A data brief on crystals that contain germanium: product of resistivity and mean free path and elastic constant C12

The product of resistivity and mean free path and elastic constant C12 shown for the following 13 crystals that contain germanium were obtained by calculation, with PBEsol as the method and the unnamed code as the code.

```
crystal     structure  resistivity × mean free path (×10⁻¹⁶ Ω m²)  C12 (GPa)
Ni2Pt2SiGe       P4mm                                        28.9     192.02
Ru2SiGe        P4/mmm                                        15.3     141.74
MoSiGe         P4/nmm                                        52.9     118.33
HfNbGe2        P4/mmm                                        12.9     165.30
TiVGe          P4/nmm                                        13.6     196.69
TiTaGe2          P4mm                                         9.9      90.74
RuSiGe         P4/nmm                                        24.1     127.18
ZrTaV2Ge2        P4mm                                        16.1     208.24
IrRuSiGe         P4mm                                        10.1     129.58
HfVGe2         P4/mmm                                        14.3     160.36
SrZnCuGe2       I-4m2                                        18.4      27.67
TaNbGe2         P-6m2                                        11.1     160.88
SrMgGe          P-6m2                                        37.9      29.42
```

Of all entries, TiTaGe2 shows the smallest product of resistivity and mean free path, 9.9 ×10⁻¹⁶ Ω m², while MoSiGe shows the largest, 52.9 ×10⁻¹⁶ Ω m². No clear trend links the elastic constant C12 to the product of resistivity and mean free path in the data shown.